# Table of bulk modulus, Poisson's ratio and Young's modulus for crystals that contain gold

The values below were calculated, not measured. They cover bulk modulus, Poisson's ratio and Young's modulus for 7 crystals that contain gold and were obtained with vdW-DF-cx in SIESTA 5.4.2.

| crystal | bulk modulus (GPa) | Poisson's ratio | Young's modulus (GPa) |
|---|---|---|---|
| LiMgAuSn (F-43m) | 66.5 | 0.378 | 49 |
| Li2AgAu (Heusler) | 57.6 | 0.324 | 61 |
| Cd2AgAu (Heusler) | 111.5 | 0.388 | 75 |
| LaAuO3 (cubic perovskite) | 163.7 | 0.393 | 106 |
| Zn2AgAu (Heusler) | 149.8 | 0.377 | 110 |
| LuAu (CsCl type) | 122.8 | 0.331 | 125 |
| AgAuPd2 (C2/m) | 163.8 | 0.357 | 140 |

In most pairs of crystals, the one with the higher Young's modulus also had the higher bulk modulus. The comparison of LuAu with LaAuO3 ran the other way. With 125 GPa against 106 GPa, LuAu had the higher Young's modulus, yet its bulk modulus of 122.8 GPa was lower than the 163.7 GPa of LaAuO3. The bulk modulus ranged from 57.6 GPa for Li2AgAu to 163.8 GPa for AgAuPd2.